**Table of point defects in crystals that contain antimony with defect formation energy, maximum shift of a host atom and outward shift of the neighbours**

Here are 12 point defects in crystals that contain antimony with their defect formation energy, maximum shift of a host atom and outward shift of the neighbours. These values come from PET-MAD-S 1.6+D3(BJ) calculations run in UPET.

| crystal | crystal structure | defect | defect formation energy (eV) | max. shift of a host atom (Å) | mean outward shift of neighbours (Å) |
|---|---|---|---|---|---|
| Sb4Te5S | P1 | Sb vacancy (site 1 of 4), cell of 29 atoms | 1.3 | 0.35 | 0.194 |
| Na3SbSe4 | I-43m | Na vacancy, cell of 31 atoms | 2.7 | 0.40 | 0.059 |
| BiSbTe3 | Cm | Bi-on-Sb antisite (site 3 of 3), cell of 30 atoms | -0.3 | 0.08 | 0.047 |
| BiSb3Te4Se2 | R3m | Bi-on-Sb antisite (site 2 of 3), cell of 30 atoms | -0.4 | 0.07 | 0.041 |
| BiSb3Te3Se3 | R3m | Se vacancy (site 2 of 3), cell of 29 atoms | 1.8 | 0.14 | -0.048 |
| BiSbSe3 | R3m | Sb-on-Se antisite (next to 3 Sb), −0.5% biaxial strain in the (0001) plane, cell of 35 atoms | 0.8 | 0.09 | -0.069 |
| Sb4Te3Se3 | C2/m | Se-on-Te antisite (6-fold site), cell of 30 atoms | -0.3 | 0.11 | -0.071 |
| BiSb | R3m | Bi vacancy, cell of 31 atoms | 1.9 | 0.37 | -0.138 |
| Bi3SbTe6 | – | Te vacancy (site 4 of 6), sheet, cell of 19 atoms | 2.1 | 0.34 | -0.156 |
| Sb2SeSI2 | P2_1/m | Se vacancy, cell of 23 atoms | 1.5 | 0.58 | -0.186 |
| InSb3Se6 | R3m | Se vacancy (site 5 of 6), cell of 29 atoms | 1.8 | 0.30 | -0.188 |
| GaSb | zinc blende | Ga-on-Sb antisite, cell of 32 atoms | 0.7 | 0.21 | -0.209 |

There is a general tendency for the maximum shift of a host atom to be larger when the defect formation energy is higher, but it is a tendency, not a strict rule. The Te vacancy in Bi3SbTe6 and the Se vacancy in Sb2SeSI2 go against the trend. The defect formation energy is higher for the Te vacancy in Bi3SbTe6 (2.1 eV versus 1.5 eV), but the maximum shift of a host atom of the Te vacancy in Bi3SbTe6 (0.34 Å) is smaller than that of the Se vacancy in Sb2SeSI2 (0.58 Å). The maximum shift of a host atom ranges from 0.07 Å for the Bi-on-Sb antisite in BiSb3Te4Se2 up to 0.58 Å for the Se vacancy in Sb2SeSI2. Averaged over the 6 crystals that contain tellurium, the maximum shift of a host atom comes to 0.18 Å, compared with 0.33 Å for the remaining ones.

All defects here are neutral. Their energies refer to atoms exchanged with the pure elements.